Calculated minimum direct gap and effective electron mass of crystals that contain tin

Below are 6 crystals that contain tin with their minimum direct gap and effective electron mass, each calculated with MS2 using VASP 6.6.1. The crystal structures come from an earlier relaxation with a different method, PBEsol.

```
crystal	structure	minimum direct gap (eV)	electron mass (mₑ)
Sn3N4	P6_3/m	0.3	0.08
SnO2	P3_121	2.0	0.32
HfSi2SnO8	I-4m2	3.3	0.41
SnSiO4	P2	3.1	0.47
Hf3SnO8	P-43m	4.4	0.66
Si3SnO8	C2	3.9	0.73
```

As a rule, the minimum direct gap is larger where the effective electron mass is larger, with some exceptions. One exception involves SnSiO4 and HfSi2SnO8. The effective electron mass of SnSiO4 (0.47 mₑ) exceeds that of HfSi2SnO8 (0.41 mₑ), while its minimum direct gap (3.1 eV) is smaller than that of HfSi2SnO8 (3.3 eV). The table places Hf3SnO8 at the top in minimum direct gap with 4.4 eV and Sn3N4 at the bottom with 0.3 eV.